### Band gap, ionisation energy and electron affinity for a set of films that contain aluminium

We ran WC calculations in SIESTA for 17 films that contain aluminium and report their band gap, ionisation energy and electron affinity in the following table. Before these calculations, the structures had been relaxed with PBEsol.

```
crystal,crystal structure,film,band gap (eV),ionisation energy (eV),electron affinity (eV)
Al2TeC(11-20),R3m,9.1 Å,0.40,4.28,3.877
AlGa2P2N(11-20),P3m1,7.3 Å,1.40,5.44,4.043
AlIn2As3(010),Imm2,12.6 Å,1.04,4.93,3.886
AlHO2(010),Pnma,5.7 Å,4.46,7.28,2.814
Al2SbP(11-20),P3m1,6.1 Å,0.47,4.96,4.497
ScAlN2(11-20),R-3m,4.5 Å,0.15,3.44,3.286
Sc3Al2N5(010),Immm,4.4 Å,1.14,3.70,2.562
Al5GaN6(10-10),P31m,9.4 Å,2.90,5.87,2.966
AlB2N3(100),I-4m2,5.4 Å,1.94,5.73,3.787
Al4GaAs2P3(11-20),R3m,7.9 Å,1.13,5.39,4.267
GaAlAs2(11-20),P3m1,8.0 Å,1.46,5.29,3.825
AlCuO2(11-20),P6_3/mmc,4.3 Å,1.40,4.85,3.454
Ga3AlAs4(11-20),P3m1,4.0 Å,1.88,5.53,3.655
Al5As3P2(100),I-4m2,5.9 Å,0.20,5.27,5.076
Al3Ga2InAs6(010),Cm,12.2 Å,0.93,5.08,4.152
AlAs(11-20),wurtzite,8.0 Å,1.67,5.47,3.801
Y2ScAlO6(11-20),P-6m2,3.5 Å,3.79,5.79,2.002
```

- In most cases, the crystal with the higher ionisation energy also has the larger band gap.
- Against the tendency, the band gap of Al5As3P2(100) is smaller than that of Sc3Al2N5(010) (0.20 eV against 1.14 eV), even though Al5As3P2(100) has the higher ionisation energy (5.27 eV against 3.70 eV).
- A further exception is Al3Ga2InAs6(010) compared with AlCuO2(11-20). The ionisation energy of Al3Ga2InAs6(010) is higher (5.08 eV versus 4.85 eV), while its band gap is smaller (0.93 eV versus 1.40 eV).